## Calculated values of band gap, lattice parameter a and formation energy for crystals of space group I-42m

The table below lists the band gap, lattice parameter a and formation energy of 13 crystals of space group I-42m, as they were calculated with vdW-DF-cx in SIESTA 5.4.2.

| crystal | band gap (eV) | a (Å) | formation energy (eV/atom) |
|---|---|---|---|
| Mg2GaCuTe4 | 0.89 | 6.232 | -0.4666 |
| ZnCu2PbSe4 | 0.00 | 5.868 | -0.2228 |
| TiZnCu2S4 | 0.66 | 5.360 | -0.9054 |
| Ca2GaCuTe4 | 0.74 | 6.333 | -0.6732 |
| TiZnCu2Se4 | 0.46 | 5.672 | -0.4949 |
| ZrZnCu2Se4 | 0.81 | 5.778 | -0.5402 |
| Cs3TaO8 | 3.04 | 7.393 | -1.7337 |
| Cu2ZnSnS4 | 0.00 | 5.422 | -0.5937 |
| Cu2ZnSnSe4 | 0.00 | 5.760 | -0.2884 |
| Rb3TaO8 | 3.00 | 7.104 | -1.6885 |
| K3NbO8 | 2.73 | 6.826 | -1.6697 |
| K3TaO8 | 2.99 | 6.836 | -1.6785 |
| Zn2GaCuTe4 | 0.67 | 6.077 | -0.2280 |

The series K3TaO8 2.99 eV, Rb3TaO8 3.00 eV, Cs3TaO8 3.04 eV showed a steady rise of the band gap as one element was replaced by the next one down its group. In most cases, a crystal with a larger band gap than another also had a larger lattice parameter a. One exception was TiZnCu2S4: its band gap was larger than that of ZnCu2PbSe4 (0.66 eV against 0.00 eV), yet its lattice parameter a, 5.360 Å, was smaller than the 5.868 Å of ZnCu2PbSe4. Averaged over the 4 crystals that contain oxygen, the band gap came to 2.94 eV, against 0.47 eV for the remaining crystals.